**Table of band gaps: crystals that contain lanthanum**

The following 10 crystals that contain lanthanum were calculated with LAK in VASP, and the table reports their band gaps. Structural relaxation was carried out beforehand with r2SCAN, and the resulting structures were used without further change. Unlike the other columns, the mean atomic mass is obtained from the formula rather than from the calculations.

| crystal | structure | mean atomic mass (u) | band gap (eV) |
|---|---|---|---|
| LaPd2As2 | I4/mmm | 100.32 | 0.00 |
| LaCu2Ge2 | I4/mmm | 82.25 | 0.00 |
| La2Zn6Ge3 | P-62m | 80.73 | 0.00 |
| La2TeSO2 | Aem2 | 78.25 | 0.55 |
| La2Al4Cu3Ag3 | Amm2 | 75.00 | 0.00 |
| LaAgO3 | R-3c | 58.96 | 0.00 |
| LaLuY2O6 | Pm | 58.77 | 4.53 |
| La4NiO8 | Cmmm | 57.10 | 1.12 |
| LaAlO3 | cubic perovskite | 42.78 | 4.17 |
| NaLaTi2O6 | Fm-3m | 35.36 | 2.45 |

In general, the mean atomic mass falls as the band gap rises, though not in every case. The trend does not hold for La2TeSO2 and LaAgO3. Although the band gap of La2TeSO2 is larger (0.55 eV compared with 0.00 eV), its mean atomic mass of 78.25 u is higher than the 58.96 u of LaAgO3.

A further exception is LaLuY2O6 compared with NaLaTi2O6: the band gap of LaLuY2O6 is larger (4.53 eV against 2.45 eV), yet its mean atomic mass is higher (58.77 u against 35.36 u). For the 6 entries that contain oxygen, the band gap averages 2.14 eV. The corresponding mean for the other entries is 0.00 eV.

Calculations of this type leave open whether all of these crystals can be made, and a number of them exist only on paper.